### Table of formation energy, mean nearest-neighbour distance and basal-plane lattice thermal conductivity at 300 K for crystals of three elements

For 14 crystals of three elements, the formation energy, mean nearest-neighbour distance and basal-plane lattice thermal conductivity at 300 K below were calculated with PET-MAD-S 1.6 using UPET.

```
crystal,formation energy (eV/atom),mean nearest-neighbour distance (Å),basal-plane lattice thermal conductivity at 300 K (W/(m K))
AlBN2 (R3m),-1.11,1.6425,28
AlBP2 (R3m),-0.34,2.0802,77
Sr2ZnN2 (I4/mmm),-0.76,2.1083,5
GaIn2P3 (I-4m2),-0.40,2.4696,44
CdHgS2 (P-4m2),-0.53,2.5528,1
Cd3SeS2 (I-4m2),-0.80,2.5671,8
Zn4Te3Se (P-4m2),-0.65,2.5847,16
Cd4Te3Se (P-4m2),-0.62,2.7790,4
MgCdTe2 (P-4m2),-0.84,2.8058,6
BaLiP (P-6m2),-1.08,2.8374,4
BaCd2As2 (P-3m1),-0.82,2.8650,3
SrMg2Bi2 (P-3m1),-0.77,3.0520,4
CsNaS (P4/nmm),-1.32,3.0832,2
BaLiBi (P-6m2),-0.99,3.1353,4
```

The basal-plane lattice thermal conductivity at 300 K ranges from 1 W/(m K) for CdHgS2 to 77 W/(m K) for AlBP2. The basal-plane lattice thermal conductivity at 300 K mostly falls as the mean nearest-neighbour distance rises, being lower in crystals whose mean nearest-neighbour distance is larger.

BaLiP and CdHgS2 run against the tendency. BaLiP has the larger mean nearest-neighbour distance, 2.8374 Å against 2.5528 Å, yet the higher basal-plane lattice thermal conductivity at 300 K, 4 W/(m K) against 1 W/(m K). AlBP2 and Sr2ZnN2 are close in mean nearest-neighbour distance, at 2.0802 Å and 2.1083 Å, yet far apart in basal-plane lattice thermal conductivity at 300 K, at 77 W/(m K) and 5 W/(m K).